Using PW91 calculations run in SIESTA, the work function and density of states near the Fermi level were determined for 9 films with (100) faces. The results are shown below. The crystal structures used here had been relaxed beforehand with PBEsol.

```
crystal        crystal structure    film  work function (eV)  DOS within 0.2 eV of the Fermi level (states/eV per atom)
PdPt4(100)                  C2/m  12.0 Å               5.407                                                        1.8
CoNi2Si6(100)               Immm   5.7 Å               4.837                                                        0.6
CoPtSi2(100)              Pmn2_1   6.8 Å               4.681                                                        0.6
CoNiB2(100)                 C2/m   3.6 Å               4.652                                                        0.6
HfCo2Si2(100)             I4/mmm   5.5 Å               4.309                                                        1.0
LaNi2Ge2(100)             I4/mmm   8.3 Å               3.706                                                        0.7
ZrHfSi2(100)              Pmn2_1   5.6 Å               3.546                                                        0.4
SrSnP(100)                P4/nmm   6.5 Å               3.028                                                        0.2
CaGa(100)                   Cmcm   5.9 Å               2.116                                                        0.4
```

Sorting the crystals by density of states near the Fermi level reveals a general tendency for the work function to be larger where the density of states near the Fermi level is higher. Comparing HfCo2Si2(100) with CoNi2Si6(100) shows a departure from the tendency: HfCo2Si2(100) has the higher density of states near the Fermi level (1.0 states/eV per atom versus 0.6 states/eV per atom) but the smaller work function (4.309 eV versus 4.837 eV).